For 11 crystals with the antifluorite structure we calculated mean nearest-neighbour distance, density and band gap with r2SCAN+rVV10, using VASP, and collected the results in the table. The mean atomic mass is not a result of the calculations. It follows directly from the formula.

```
crystal,mean nearest-neighbour distance (Å),density (g/cm³),band gap (eV),mean atomic mass (u)
Cs2Te,3.84,3.7,2.071,131.1
In2Sn,3.09,6.4,0.000,116.1
Ag2Te,2.88,7.7,0.000,114.4
Rb2S,3.34,2.9,2.278,67.7
Na2Te,3.14,3.0,2.634,57.9
Al2Ru,2.52,5.2,0.000,51.7
Mg2Ge,2.75,3.2,0.392,40.4
Na2S,2.81,1.9,3.065,26.0
Mg2Si,2.74,2.0,0.404,25.6
Mg2C,2.34,2.5,1.082,20.2
Li2O,1.98,2.1,5.671,10.0
```

- No crystal here exceeds the mean nearest-neighbour distance of Cs2Te, which is 3.84 Å, and none falls below that of Li2O, which is 1.98 Å.
- There is a tendency for the mean atomic mass to be higher in crystals whose mean nearest-neighbour distance is larger.
- An exception appears with Rb2S (mean nearest-neighbour distance 3.34 Å, mean atomic mass 67.7 u) and In2Sn (mean nearest-neighbour distance 3.09 Å, mean atomic mass 116.1 u): the crystal with the larger mean nearest-neighbour distance, Rb2S, has the lower mean atomic mass.
- The same happens for Na2Te and Ag2Te. Although Na2Te has the larger mean nearest-neighbour distance of the two (3.14 Å for Na2Te, 2.88 Å for Ag2Te), its mean atomic mass is lower, with 57.9 u against 114.4 u for Ag2Te.
- Replacing one element by its heavier group neighbours, as in Mg2C 2.34 Å, Mg2Si 2.74 Å, Mg2Ge 2.75 Å, increases the mean nearest-neighbour distance each time.
- For In2Sn and Na2Te the mean nearest-neighbour distance is almost the same, 3.09 Å and 3.14 Å, but the mean atomic masses differ clearly, at 116.1 u and 57.9 u.